This table covers 12 crystals that contain titanium. Their minimum direct gaps were obtained from calculations with PBE in GPAW 26.7.0. The calculations start from structures that had already been relaxed with LDA. The column for mean atomic mass reflects only the formula of each crystal, not any calculated property.

```
crystal,mean atomic mass (u),minimum direct gap (eV)
TiH2O (P4/mmm),16.5,0.15
TiSiN2O (Cc),24.0,2.47
Sr2CaTi3O9 (Cmmm),33.5,2.30
ZrTiGe2O6 (I4mm),38.0,2.49
Zr2HfTiO8 (P1),44.7,3.03
ZrTiSn2S2O4 (I4mm),50.5,1.17
ZrHf2TiO8 (Amm2),52.0,2.94
Hf3TiO8 (Pmm2),59.3,2.92
Ba2HfTiO6 (P4/mmm),59.7,2.54
TiSnPb2O6 (P4mm),67.7,2.01
HfTiPb2O6 (P4mm),73.7,1.91
ZrHf2TiSe8 (P-42m),94.0,0.26
```

The minimum direct gap ranges from 0.15 eV for TiH2O to 3.03 eV for Zr2HfTiO8. The mean atomic mass does not follow the minimum direct gap in any evident manner here.